Crystals of space group R3m: minimum direct gaps

Calculations with PBE+SOC in SIESTA supplied the minimum direct gaps shown for the 7 crystals of space group R3m in this table. The geometries are taken from an earlier relaxation carried out with PBE. The mean atomic mass needs no calculation of this kind, since it is fixed by the formula of each crystal.

| crystal | mean atomic mass (u) | minimum direct gap (eV) |
|---|---|---|
| Cd4SeS3 | 78.10 | 0.7 |
| Zn2Cd3S5 | 62.83 | 1.3 |
| Mg2Cd3S5 | 54.61 | 1.7 |
| Zn4SeS3 | 54.58 | 1.6 |
| Be2Cd3S5 | 51.56 | 1.7 |
| AlInP2 | 50.94 | 1.6 |
| GaAlP2 | 39.66 | 1.8 |

The largest minimum direct gap in the set belongs to GaAlP2 (1.8 eV), and the smallest belongs to Cd4SeS3 (0.7 eV). On the whole, the mean atomic mass runs against the minimum direct gap. Where the minimum direct gap is larger, the mean atomic mass is usually lower. Among the crystals that break the pattern are Mg2Cd3S5 and AlInP2, where a larger minimum direct gap for Mg2Cd3S5 (1.7 eV against 1.6 eV) goes with a higher mean atomic mass (54.61 u against 50.94 u).